**Worked example: densities of states near the Fermi level of crystals of space group P4/mmm**

Here we look at 8 crystals of space group P4/mmm. Their densities of states near the Fermi level were calculated with PBEsol, using GPAW, and are collected in the table. These calculations start from structures that had already been relaxed with PBE. No calculation is needed for the mean atomic mass, which is determined by the formula alone.

```
crystal     mean atomic mass (u)  DOS within 0.2 eV of the Fermi level (states/eV per atom)
La2ScTiO6                   46.7                                                       0.49
La2VCrO6                    47.7                                                       0.37
AuHF2                       59.0                                                       0.21
NbSn2BiO6                   63.5                                                       0.23
BaCaCu2Se4                  77.5                                                       0.31
AlIn3                       92.9                                                       0.48
GaSb                        95.7                                                       0.41
CdPd5As                    102.8                                                       0.37
```

Of the crystals in the table, La2ScTiO6 has the highest density of states near the Fermi level, 0.49 states/eV per atom, and AuHF2 the lowest, 0.21 states/eV per atom. For this set, the mean atomic mass and the density of states near the Fermi level appear to be unrelated.